**Crystals of space group P-6m2: mean nearest-neighbour distance and density**

The calculations used PET-MAD-S 1.6 as implemented in UPET 0.3.1. They were carried out for 10 crystals of space group P-6m2. The table gives the resulting mean nearest-neighbour distance and density. The mean atomic mass depends only on the formula. It is not an output of the calculations.

```
crystal,mean nearest-neighbour distance (Å),density (g/cm³),mean atomic mass (u)
W3Mo2N5,2.16,13.352,81
ZnAgSi,2.57,6.789,67
Lu2Cl3F3,2.50,6.579,64
Cr4AlGaC2,2.13,6.271,41
Ti6InSn,2.93,6.025,65
ScZrInC,2.52,5.905,66
Ti4PdSi,2.54,5.772,54
Y2GaInS6,2.53,3.890,55
Sc3AlN4,2.10,3.605,27
CaAlSi,2.70,2.363,32
```

The mean nearest-neighbour distance and the mean atomic mass show no clear relation in this table. W3Mo2N5 and Cr4AlGaC2 are close in mean nearest-neighbour distance, with 2.16 Å and 2.13 Å. They are far apart in mean atomic mass, with 81 u and 41 u. Sorted by mean nearest-neighbour distance, the table starts with Sc3AlN4 at 2.10 Å. It ends with Ti6InSn at 2.93 Å.